The table below gives the mean nearest-neighbour distance and surface energy of 12 films that contain sulfur, as calculated with PET-MAD-S 1.6 in UPET 0.3.1.

```
crystal,crystal structure,film,mean nearest-neighbour distance (Å),surface energy (J/m²)
ZrTiCS(11-20),R3m,10.0 Å,2.246,2.240
Ga2TeS2(100),I4_1md,14.5 Å,2.358,0.603
Zn5Se4S(100),I-4m2,7.9 Å,2.367,0.450
BaCu2S2(100),I4/mmm,5.8 Å,2.411,0.886
Li2S(110),antifluorite,10.1 Å,2.416,0.606
CdHgS2(100),Pmn2_1,4.2 Å,2.458,0.283
Cd5Se2S3(010),Cm,6.4 Å,2.510,0.451
Nb5Se2S2(001),C2/m,6.9 Å,2.540,0.740
ZnCd2Te2S(11-20),P3m1,6.5 Å,2.556,0.337
CdPbS2(11-20),R-3m,8.0 Å,2.582,0.374
SnTeS(001),F-43m,5.6 Å,2.617,0.238
Pb4SeS3(10-10),R-3m,6.2 Å,2.718,0.422
```

The values of surface energy lie between 0.238 J/m², found for SnTeS(001), and 2.240 J/m², found for ZrTiCS(11-20). Taken as a whole, the table shows a smaller mean nearest-neighbour distance for crystals whose surface energy is higher. Compare Nb5Se2S2(001) and Zn5Se4S(100): the surface energy is higher for Nb5Se2S2(001) (0.740 J/m² against 0.450 J/m²), whereas the mean nearest-neighbour distance of Nb5Se2S2(001) is larger (2.540 Å against 2.367 Å). This does not follow the tendency.